## Crystals of four elements: density and mean nearest-neighbour distance

For 8 crystals of four elements we now have density and mean nearest-neighbour distance, calculated at the PBE level in VASP. They are all in the table.

```
crystal      structure  density (g/cm³)  mean nearest-neighbour distance (Å)
Li4Y3GaSe8         R3m              3.6                               2.5465
YInB2N4             Cm              4.5                               1.6859
AlIn3As2P2        Pmm2              4.6                               2.5455
Al4In4BiAs7       Imm2              4.9                               2.5621
BaGaCuP2         I-4m2              5.3                               2.6432
Ca2TiPbO6       P4/mmm              5.3                               2.1326
ZrTiSi2Ge2          P2              5.7                               2.6567
In2Ni2AgAu       P-6m2             10.5                               2.6857
```

Roughly speaking, mean nearest-neighbour distance follows density: a higher density mostly goes with a larger mean nearest-neighbour distance. Not every pair follows it. For Ca2TiPbO6 the density is 5.3 g/cm³ and for Li4Y3GaSe8 it is 3.6 g/cm³, but the mean nearest-neighbour distance of Ca2TiPbO6 (2.1326 Å) is smaller than that of Li4Y3GaSe8 (2.5465 Å).